On the formation energy and volume per atom of crystals of space group P4/nmm

Collected below are the formation energy and volume per atom of 14 crystals of space group P4/nmm, obtained from MACE-MPA-0 calculations carried out with MACE 0.3.16. Strictly speaking, the mean atomic mass is not an outcome of the calculations but a consequence of the composition given by the formula.

```
crystal    formation energy (eV/atom)  mean atomic mass (u)  volume per atom (Å³)
SrCu2Sb2                        −0.44                 91.65                  23.0
CaGeBP                          −0.32                 38.62                  18.6
LaClO                           −3.33                 63.45                  19.6
LaRh2As2                        −0.99                 98.91                  18.9
LaNi2As2                        −0.87                 81.23                  17.3
TiCu                            −0.14                 55.71                  14.4
TiRuGe                          −0.55                 73.86                  16.1
LuN                             −1.33                 94.49                  13.7
CaBe2Ge2                        −0.27                 40.67                  16.1
LaPt2SiGe                       −1.05                125.96                  19.2
LiAlSi                          −0.14                 20.67                  17.4
LaCuSbO                         −1.77                 85.05                  20.5
LiSc                             0.07                 25.95                  22.3
SrTiN2                          −1.42                 40.88                  14.9
```

In this set, knowing the mean atomic mass of a crystal says little about its volume per atom. The largest volume per atom in the table, 23.0 Å³, belongs to SrCu2Sb2, whereas LuN has the smallest, 13.7 Å³.